For 16 crystals that contain sulfur, the Poisson's ratio, elastic constant C13 and elastic constant C44 were calculated with PET-MAD-S 1.6+D3(BJ) using UPET and are given below.

\begin{tabular}{lrrrr}
\hline
crystal & structure & Poisson's ratio & C13 (GPa) & C44 (GPa) \\
\hline
AlGaAg2S4 & I-4 & 0.365 & 56.8 & 25 \\
Bi3SbS6 & R3m & 0.265 & 23.2 & 20 \\
ZnHgSeS & R3m & 0.352 & 44.1 & 18 \\
ZnS & R3m & 0.313 & 47.1 & 28 \\
Zn2SeS & P-4m2 & 0.302 & 57.0 & 44 \\
Zr4SeS7 & P3m1 & 0.234 & 11.0 & 10 \\
Al2SeS & P6\_3mc & 0.261 & 10.6 & 8 \\
Ga2SeS & P6\_3mc & 0.252 & 10.5 & 10 \\
WS2 & P6\_3/mmc & 0.233 & 11.8 & 18 \\
LiSbS2 & P-3m1 & 0.253 & 21.7 & 24 \\
MgHgS2 & P-4m2 & 0.376 & 53.1 & 24 \\
MgZn4Se2S3 & R3m & 0.316 & 40.8 & 24 \\
MoSeS & P-3m1 & 0.223 & 3.6 & 9 \\
AlCd2AgS4 & I-42m & 0.375 & 58.4 & 25 \\
ZnAlPS & R3m & 0.274 & 41.9 & 37 \\
TiSn2Se2S4 & P-3m1 & 0.249 & 11.6 & 10 \\
\hline
\end{tabular}

Among these crystals, the Poisson's ratio of MgHgS2 is highest, at 0.376. That of MoSeS is lowest, at 0.223. A higher Poisson's ratio mostly goes with a higher elastic constant C13. The trend does not hold for ZnHgSeS and Zn2SeS. Although the Poisson's ratio of ZnHgSeS is higher (0.352 versus 0.302), its elastic constant C13, 44.1 GPa, is lower than that of Zn2SeS, 57.0 GPa.